Table of band gaps for crystals of space group R32

This table holds calculated band gaps for 18 crystals of space group R32. The calculations used PBE0@PBE and were run in GPAW. The geometries come from a prior relaxation carried out with PBEsol. Unlike the other columns, the mean atomic mass follows from the formula alone and needs no calculation.

\begin{tabular}{lrr}
\hline
crystal & mean atomic mass (u) & band gap (eV) \\
\hline
KBe2BO3F2 & 17.10 & 8.8 \\
MgSiO3 & 20.08 & 7.8 \\
RbBe2BO3F2 & 22.26 & 8.7 \\
Al3GaO6 & 24.67 & 7.4 \\
ZnSiO3 & 28.29 & 6.0 \\
MgGeO3 & 28.99 & 5.5 \\
Mg6P3Br2Cl & 36.17 & 2.4 \\
AlInO3 & 37.96 & 4.9 \\
MgSnO3 & 38.20 & 4.7 \\
SrZrGa2O6 & 41.43 & 5.8 \\
CsLiNb2O6 & 42.17 & 4.1 \\
ZnSnO3 & 46.42 & 3.7 \\
MgHfO3 & 50.16 & 7.3 \\
ZrGa2PbO6 & 53.39 & 4.0 \\
RbLiTa2O6 & 55.03 & 4.8 \\
CdSnO3 & 55.82 & 2.8 \\
Zr2CdHgS6 & 68.78 & 2.7 \\
SnPbBi2O6 & 83.99 & 2.4 \\
\hline
\end{tabular}

Along MgSiO3 7.8 eV, MgGeO3 5.5 eV, MgSnO3 4.7 eV, where one element moves down its group, the band gap falls step by step. Where the band gap is larger, the mean atomic mass is mostly lower. The tendency does not hold for RbLiTa2O6 and Mg6P3Br2Cl. With 4.8 eV against 2.4 eV, RbLiTa2O6 has the larger band gap, but its mean atomic mass, 55.03 u, is higher than that of Mg6P3Br2Cl, 36.17 u. Crystals that contain tin (4 of them) average 3.4 eV in band gap, while the others average 5.7 eV.